Crystals with the Heusler structure that contain antimony and their density of states near the Fermi level and lattice parameter a

The table below lists density of states near the Fermi level and lattice parameter a for 6 crystals with the Heusler structure that contain antimony. All values were calculated with r2SCAN in GPAW.

| crystal | DOS within 0.2 eV of the Fermi level (states/eV per atom) | a (Å) |
|---|---|---|
| MnNi2Sb | 0.5 | 6.032 |
| Li2CuSb | 0.3 | 6.326 |
| LiPd2Sb | 0.4 | 6.336 |
| MnPd2Sb | 0.3 | 6.455 |
| Li2AgSb | 0.3 | 6.566 |
| LiAg2Sb | 0.1 | 6.732 |

MnNi2Sb comes out with the highest density of states near the Fermi level, 0.5 states/eV per atom. At the other end is LiAg2Sb, with 0.1 states/eV per atom. Density of states near the Fermi level and lattice parameter a mostly move in opposite directions. Where the density of states near the Fermi level is higher, the lattice parameter a is usually smaller. Compare LiPd2Sb with Li2CuSb. LiPd2Sb has the higher density of states near the Fermi level of the two, 0.4 states/eV per atom against 0.3 states/eV per atom. Its lattice parameter a is still larger, 6.336 Å against 6.326 Å.